Computed Fermi velocity and maximum atomic spin moment across crystals that contain palladium

Here we collect 7 crystals that contain palladium and their Fermi velocity and maximum atomic spin moment. Every value was calculated with WC, using FLEUR. The structures used here come from an earlier relaxation with r2SCAN.

| crystal | structure | mean Fermi velocity (×10⁵ m/s) | max. spin moment of an atom (μB) |
|---|---|---|---|
| CoNiPdPt | P2/m | 2.663 | 2.0 |
| CrNiPdPt | P2/m | 2.670 | 2.8 |
| FePd | CsCl type | 2.776 | 3.1 |
| FeNiPdPt | P2/m | 3.032 | 3.1 |
| FeCo2Pd | I4/mmm | 3.134 | 2.8 |
| Mn2CoPd | P4/mmm | 3.328 | 3.4 |
| MnNiPdPt | P2/m | 3.831 | 3.8 |

MnNiPdPt comes out with the largest maximum atomic spin moment, at 3.8 μB, while CoNiPdPt has the smallest maximum atomic spin moment, at 2.0 μB. There is a rough trend that the Fermi velocity is higher where the maximum atomic spin moment is larger. The trend breaks for FePd and FeCo2Pd. FePd has a maximum atomic spin moment of 3.1 μB and FeCo2Pd one of 2.8 μB, yet the Fermi velocity is 2.776 ×10⁵ m/s for FePd and 3.134 ×10⁵ m/s for FeCo2Pd, so lower for FePd.